**Density, elastic constant C12 and elastic constant C11 in crystals of the CsCl type**

This table covers 9 crystals of the CsCl type. It gives their density, elastic constant C12 and elastic constant C11, calculated with CHGNet 0.3.0. The program was the chgnet package.

```
crystal,density (g/cm³),C12 (GPa),C11 (GPa)
ScGa,5.07,70,69
ZnAg,8.91,83,86
ZnAu,13.37,102,103
ZnCu,8.27,94,103
MnAu,12.50,97,108
ScPt,11.04,151,142
MnNi,7.61,135,160
VMn,7.37,168,243
RuSi,8.46,235,253
```

There is a positive tendency. Where the elastic constant C11 is higher, the elastic constant C12 is mostly higher too. An exception: MnAu has a higher elastic constant C11 than ZnAu (108 GPa against 103 GPa). Its elastic constant C12 is lower all the same (97 GPa against 102 GPa).